The following table collects the calculated volume per atom and density of 11 crystals that contain sulfur. The calculations were carried out in VASP at the PBEsol level.

```
crystal            volume per atom (Å³)  density (g/cm³)
CaMnS2 (R3m)                       25.2             2.63
MgZn2S3 (C222_1)                   20.3             3.43
Be3Cd3TeS5 (P3m1)                  20.4             4.42
Zn5TeS4 (I-4m2)                    20.8             4.64
Cu3S4 (Fd-3m)                      15.9             4.74
NbV2WS8 (Imm2)                     18.0             4.90
GaAgSeS (P-4)                      22.5             5.32
CoNiPbS4 (Cm)                      18.7             5.75
Co3Ge2SeS (R3m)                    13.7             7.51
Hg6TeSe3S2 (Pm)                    28.7             7.88
Pb5Te4S (I4/mmm)                   32.0             8.19
```

With respect to the volume per atom, the extremes are Pb5Te4S at 32.0 Å³ and Co3Ge2SeS at 13.7 Å³. For the crystals in the table, the density does not follow the volume per atom in any evident way. Density is determined by the mean atomic mass and the volume per atom, as their quotient. In units of u and Å³, the quotient times 1.6605 is the density in g/cm³. The mean volume per atom is 25.5 Å³ over the 4 crystals that contain tellurium and 19.2 Å³ over the remaining ones.